Work function and density of states near the Fermi level for a set of films with (111) faces: calculated values

The following table contains 10 films with (111) faces. For each, the work function and density of states near the Fermi level were computed with PW91 in PySCF 2.15.1. The crystal structures used in these calculations had previously been relaxed with PBEsol.

```
crystal      crystal structure                     film  work function (eV)  DOS within 0.2 eV of the Fermi level (states/eV per atom)
LaTl3(111)          Cu3Au type                    8.3 Å                3.51                                                       0.94
ZrTi(111)                    –  10 Å, Ti at the surface                3.89                                                       1.54
ZrHf(111)                    –  10 Å, Hf at the surface                4.42                                                       1.54
Zr(111)                      –  10 Å, Zr at the surface                4.48                                                       1.52
Ag2Au3(111)                  –  12 Å, Ag at the surface                4.60                                                       0.28
ZrTa(111)                    –  10 Å, Ta at the surface                4.73                                                       1.73
Ag3Pt(111)          Cu3Au type                    9.3 Å                4.83                                                       0.27
Au(111)                    fcc                    7.1 Å                5.19                                                       0.31
Rh(111)                    fcc                   10.9 Å                5.33                                                       1.54
Pd(111)                    fcc                   11.2 Å                5.35                                                       2.09
```

Of the crystals in the table, Pd(111) has the highest density of states near the Fermi level at 2.09 states/eV per atom, and Ag3Pt(111) the lowest at 0.27 states/eV per atom. Sorting the crystals by work function does not bring out any consistent trend in the density of states near the Fermi level. Among the crystals in the table, 4 contain zirconium. Their mean density of states near the Fermi level is 1.58 states/eV per atom, while that of the rest is 0.91 states/eV per atom.